## Volume per atom, minimum optical phonon frequency and density of crystals that contain tantalum: calculated values

The table lists 8 crystals that contain tantalum together with their volume per atom, minimum optical phonon frequency and density. All values were calculated with MACE-MPA-0 in MACE 0.3.16.

```
crystal,structure,volume per atom (Å³),min. optical phonon at Γ (cm⁻¹),density (g/cm³)
TaMo2,CdI2 type,16.442,151.30,12.6
TiTaC2,Pmmn,10.663,121.66,9.8
Ta3NbC4,Pm-3m,11.243,113.30,12.6
TaNb7C8,P2/m,11.390,95.79,8.4
ZrTa5Ge3C3,P3m1,17.438,-37.04,9.9
Ti2TaCo6,C222,12.574,-60.99,9.2
TaNbAl2Pb4O12,I4/mmm,12.758,-66.67,8.8
LiTaNbHO6,R3,11.112,-1440.79,5.6
```

The minimum optical phonon frequency ranges from -1440.79 cm⁻¹ for LiTaNbHO6 to 151.30 cm⁻¹ for TaMo2. So TaMo2 has the highest value, and LiTaNbHO6 has the lowest. The minimum optical phonon frequency and the density go roughly hand in hand here. A higher minimum optical phonon frequency generally comes with a higher density. TaNb7C8 and Ti2TaCo6 run against this tendency. Although TaNb7C8 has the higher minimum optical phonon frequency (95.79 cm⁻¹, compared with -60.99 cm⁻¹ for Ti2TaCo6), its density of 8.4 g/cm³ is lower than the 9.2 g/cm³ of Ti2TaCo6. Look at the signs of the phonon frequencies in the table. A negative value marks an imaginary frequency. Such a frequency tells us that this form of the structure is not stable. Not every crystal in this list may be possible to make. Calculations of this kind do not answer that question. Some exist only on paper.